For 16 point defects in crystals that contain indium, the distance to the site's neighbours and change in volume per atom listed here come from calculations with PET-OMat-S, carried out in UPET.

| crystal | crystal structure | defect | mean distance to neighbours (Å) | change in volume (%) |
|---|---|---|---|---|
| Al2GaInO6 | P-3m1 | Sn-doped, cell of 40 atoms | 2.0196 | 2.9 |
| LiInTl2F6 | Fm-3m | Sn-doped, cell of 40 atoms | 2.0262 | 1.3 |
| InN | zinc blende | Zn-doped, cell of 32 atoms | 2.0894 | -1.5 |
| GaInO3 | R3c | 25% Zn | 2.1342 | 1.4 |
| AlIn3N4 | P3m1 | 6.25% C | 2.1494 | 0.5 |
| Al3GaIn2N6 | P3m1 | Hg-doped, cell of 36 atoms | 2.2888 | 2.9 |
| GaInP2 | R3m | Zn-doped, cell of 28 atoms | 2.3742 | -1.9 |
| InAlN2 | P3m1 | 6.25% S | 2.4541 | 3.3 |
| Ga2In3AsP4 | R3m | 8.33% Si | 2.5008 | 0.5 |
| AlInAsP | Pmm2 | 12.5% S | 2.5716 | -0.5 |
| AlIn2P3 | P3m1 | 25% Hg | 2.5719 | -0.4 |
| Al3InAs3P | Cm | Mg-doped, cell of 32 atoms | 2.5891 | -0.3 |
| InCuSe2 | I-42d | 25% Sn | 2.7492 | 1.5 |
| In7As2P5 | R3m | 6.67% Sn | 2.7778 | 1.8 |
| BaAl2In2 | Imm2 | 25% Si | 2.8042 | -0.7 |
| InSb | I-4m2 | 6.25% Pb, +1.5% biaxial strain in the (001) plane | 2.9800 | 0.9 |

The largest change in volume per atom in the table belongs to InAlN2 with 6.25% S, at 3.3 %, while Zn-doped GaInP2 sits at the other end with -1.9 %. The distance to the site's neighbours and the change in volume per atom show no clear connection in this table. With a distance to the site's neighbours of 2.7778 Å for In7As2P5 with 6.67% Sn and 2.8042 Å for BaAl2In2 with 25% Si, the two crystals are nearly matched, but their change in volume per atom is not, at 1.8 % and -0.7 %. The 6 crystals in the table that contain phosphorus have a mean change in volume per atom of -0.1 %, compared with 1.2 % for the rest.